### A table of formation energy and Fermi velocity for crystals that contain gold

In this example, SIESTA and vdW-DF-C09 were used to calculate the formation energy and Fermi velocity for 9 crystals that contain gold, and the results are collected in the table below.

```
crystal	formation energy (eV/atom)	mean Fermi velocity (×10⁵ m/s)
InCuAu2 (P4/mmm)	-0.076	12.106
AuBiS2 (Amm2)	-0.180	7.379
InAu2Pd (P4/mmm)	-0.274	7.108
LaAu (CsCl type)	-0.660	6.069
NiAuBi2 (P-3m1)	0.084	6.008
InNiAu2 (P4/mmm)	-0.049	5.306
ZnNiAu2 (P4/mmm)	-0.133	5.145
CoCuAuSn (P3m1)	0.267	3.355
VAu3 (Cu3Au type)	0.118	3.079
```

Next, compare formation energy and Fermi velocity. In this table, a higher formation energy usually goes along with a lower Fermi velocity. Exceptions do occur, such as InCuAu2 compared with LaAu. With -0.076 eV/atom against -0.660 eV/atom, InCuAu2 has the higher formation energy, but its Fermi velocity (12.106 ×10⁵ m/s) is higher than that of LaAu (6.069 ×10⁵ m/s).